For 17 crystals of three elements, densities of states near the Fermi level were calculated with the unnamed code at the HSE06 level, and the results are collected below. The crystal structures used here had been relaxed beforehand with PBEsol. Mean atomic masses were taken from the formulas, not from the calculations.

| crystal | structure | DOS within 0.2 eV of the Fermi level (states/eV per atom) | mean atomic mass (u) |
|---|---|---|---|
| AuPd2Sn | P3m1 | 0.35 | 132.1 |
| GaIr3Ge2 | P6/mmm | 0.29 | 131.9 |
| La2BiN | P4/nmm | 0.05 | 125.2 |
| La5As4P | Immm | 0.04 | 102.5 |
| SrPdAs | P6_3/mmc | 0.37 | 89.7 |
| VW3N4 | P3m1 | 0.46 | 82.3 |
| TiW3N4 | P3m1 | 0.35 | 81.9 |
| TiW3N4 | P-6m2 | 0.28 | 81.9 |
| Hf3CuN4 | Pm-3m | 0.25 | 81.9 |
| BaCu4As2 | R-3m | 0.13 | 77.3 |
| Ta3V2N5 | P-6m2 | 0.05 | 71.5 |
| MnNiGe | P6_3/mmc | 0.26 | 62.1 |
| Ru2Mo3N5 | P-6m2 | 0.54 | 56.0 |
| MgCo2Si | Heusler | 0.21 | 42.6 |
| InBN2 | P-3m1 | 0.17 | 38.4 |
| LiCo2Si | Heusler | 0.25 | 38.2 |
| MnAl2Si | P6_3/mmc | 0.30 | 34.2 |

As far as this table goes, knowing the density of states near the Fermi level says little about the mean atomic mass. Among these crystals, Ru2Mo3N5 has the highest density of states near the Fermi level (0.54 states/eV per atom) and La5As4P the lowest (0.04 states/eV per atom). On average, the density of states near the Fermi level comes to 0.36 states/eV per atom for the 3 crystals that contain tungsten, against 0.23 states/eV per atom for the rest.